For 7 crystals of space group R3, the table gives the band gap and effective electron mass as calculated with rSCAN. The calculations were run in VASP. The structures used here come from an earlier relaxation with r2SCAN, not with the method used for these values. The mean atomic mass is given by the formula alone, so it is not a calculated result.

```
crystal	band gap (eV)	electron mass (mₑ)	mean atomic mass (u)
ScAl2InO6	4.1	0.440	31.0
ScGa2InO6	3.4	0.307	39.5
Y2ScInO6	4.5	0.488	43.4
La2ScInO6	4.8	0.931	53.4
AlIn5N6	0.6	0.080	57.1
ScIn5N6	0.9	0.130	58.6
GaIn5N6	0.3	0.038	60.7
```

If you rank the crystals by band gap and then by effective electron mass, you get the same ranking both times. On average, the band gap is 4.2 eV for the 4 crystals that contain oxygen and 0.6 eV for the remaining ones. The band gap ranges from 0.3 eV for GaIn5N6 to 4.8 eV for La2ScInO6.